With r2SCAN in VASP, the formation energy and lattice parameter a were calculated for 7 crystals of space group I222. The table collects the results.

```
crystal     formation energy (eV/atom)  a (Å)
Na4ZnCdS4                       −1.122   6.22
CaAu2SiS4                       −0.898   6.20
GaInS2                          −0.554   6.32
Al2GaInSe4                      −0.543   6.17
Zr6HfMoO16                      −3.517   5.66
GaInSe2                         −0.510   6.56
GaInTe2                         −0.305   6.99
```

Of all entries, GaInTe2 has the highest formation energy (−0.305 eV/atom) and Zr6HfMoO16 the lowest (−3.517 eV/atom). Sorting by formation energy brings out a trend: the lattice parameter a is mostly larger where the formation energy is higher, even if not in every case. One exception is Al2GaInSe4: its formation energy is higher than that of Na4ZnCdS4 (−0.543 eV/atom against −1.122 eV/atom), yet its lattice parameter a is smaller, at 6.17 Å against 6.22 Å. In the series GaInS2 −0.554 eV/atom, GaInSe2 −0.510 eV/atom, GaInTe2 −0.305 eV/atom, only one element changes, moving down its group, and the formation energy rises step by step.